Crystals of space group P2/m that contain nitrogen: mean nearest-neighbour distance and formation energy

The table below lists the mean nearest-neighbour distance and formation energy of 12 crystals of space group P2/m that contain nitrogen. All values were calculated with PET-OMAD-S in UPET.

| crystal | mean nearest-neighbour distance (Å) | formation energy (eV/atom) |
|---|---|---|
| TiMo2N3 | 2.0961 | -0.829 |
| ZrW2MoN4 | 2.1770 | -0.727 |
| Sc4AlGa2InN8 | 2.1286 | -1.144 |
| Al2GaInN4 | 2.0817 | -0.588 |
| YSc2AlN4 | 2.2072 | -1.687 |
| YScIn2N4 | 2.3012 | -0.892 |
| Sc4Ga3InN8 | 2.1257 | -1.018 |
| LuScIn2N4 | 2.2850 | -0.838 |
| ZrTi2N3 | 2.1411 | -1.911 |
| ZrTi7N8 | 2.1005 | -1.942 |
| Zr2HfTiN4 | 2.2029 | -1.938 |
| ScInN2 | 2.2539 | -0.935 |

There is no clear trend linking the mean nearest-neighbour distance to the formation energy in this set. Of all entries, YScIn2N4 has the largest mean nearest-neighbour distance (2.3012 Å) and Al2GaInN4 has the smallest mean nearest-neighbour distance (2.0817 Å). Although the mean nearest-neighbour distance of TiMo2N3 (2.0961 Å) nearly matches that of ZrTi7N8 (2.1005 Å), the formation energy of TiMo2N3 is -0.829 eV/atom, well away from the -1.942 eV/atom of ZrTi7N8.